Here we summarize PET-OMAD-S calculations in UPET of the mean nearest-neighbour distance and density for 7 crystals of space group P2_1/c. Unlike the other columns, the mean atomic mass is taken from the formula rather than calculated.

```
crystal  mean nearest-neighbour distance (Å)  density (g/cm³)  mean atomic mass (u)
Pt5Te4                                 2.578           12.757                 165.1
Pt5Se4                                 2.434           12.995                 143.5
Pt5S4                                  2.340           12.392                 122.6
WS2                                    2.357            8.211                  82.7
ZrNF                                   2.133            5.522                  41.4
LiYO2                                  1.993            4.168                  32.0
Zn3P2O8                                1.643            3.994                  29.7
```

Crystals with a higher mean atomic mass mostly have a larger mean nearest-neighbour distance as well, though the trend is not strict. One exception is Pt5S4, with a mean atomic mass of 122.6 u and a mean nearest-neighbour distance of 2.340 Å, compared with WS2, with a mean atomic mass of 82.7 u and a mean nearest-neighbour distance of 2.357 Å. Its mean atomic mass is higher, but its mean nearest-neighbour distance is smaller.